The table below lists band gap and effective electron mass for 13 sheets that contain iodine, all calculated with PBE+D3(BJ) in GPAW 26.7.0.

| crystal | form | band gap (eV) | electron mass (mₑ) |
|---|---|---|---|
| MgPb3I8 | 2 layers | 2.506 | 0.28 |
| ZrPI | single layer | 1.632 | 0.58 |
| InTeI | single layer | 1.988 | 1.40 |
| MgHgI4 | 2 layers | 1.834 | 0.37 |
| Zn2PI | 4 layers | 0.944 | 0.17 |
| Ga2Te2ICl | single layer | 1.688 | 0.43 |
| Bi2I3Br3 | single layer | 2.668 | 0.44 |
| SbI3 | 2 layers | 2.098 | 0.35 |
| HgI2 | single layer | 1.924 | 0.45 |
| Cd2I3Cl | single layer | 2.253 | 0.47 |
| AuI | 2 layers | 1.518 | 0.74 |
| PbI2 | 3 layers | 2.323 | 0.25 |
| CdI2 | single layer | 2.447 | 0.47 |

In this table, the band gap and the effective electron mass show no clear relation to each other. The effective electron mass runs from 0.17 mₑ for Zn2PI up to 1.40 mₑ for InTeI.